Minimum direct gaps of crystals of space group I4/mcm that contain oxygen

For 8 crystals of space group I4/mcm that contain oxygen, I calculated minimum direct gaps with mBJ in VASP 6.6.1, and the table collects them. All calculations start from structures already relaxed with PBE. Keep in mind that the mean atomic mass is simply worked out from the formula.

<table>
<tr><th>crystal</th><th>minimum direct gap (eV)</th><th>mean atomic mass (u)</th></tr>
<tr><td>LuAlO3</td><td>6.11</td><td>50</td></tr>
<tr><td>YAlO3</td><td>4.97</td><td>33</td></tr>
<tr><td>SrZrO3</td><td>4.62</td><td>45</td></tr>
<tr><td>MgTiO3</td><td>3.19</td><td>24</td></tr>
<tr><td>SrTiO3</td><td>2.85</td><td>37</td></tr>
<tr><td>AlInO3</td><td>2.33</td><td>38</td></tr>
<tr><td>AlGaO3</td><td>2.22</td><td>29</td></tr>
<tr><td>GaInO3</td><td>2.09</td><td>47</td></tr>
</table>

In this table, minimum direct gap and mean atomic mass don't appear to be related in any clear way. For GaInO3 the minimum direct gap is 2.09 eV, the smallest in the set, whereas LuAlO3 reaches 6.11 eV, the largest.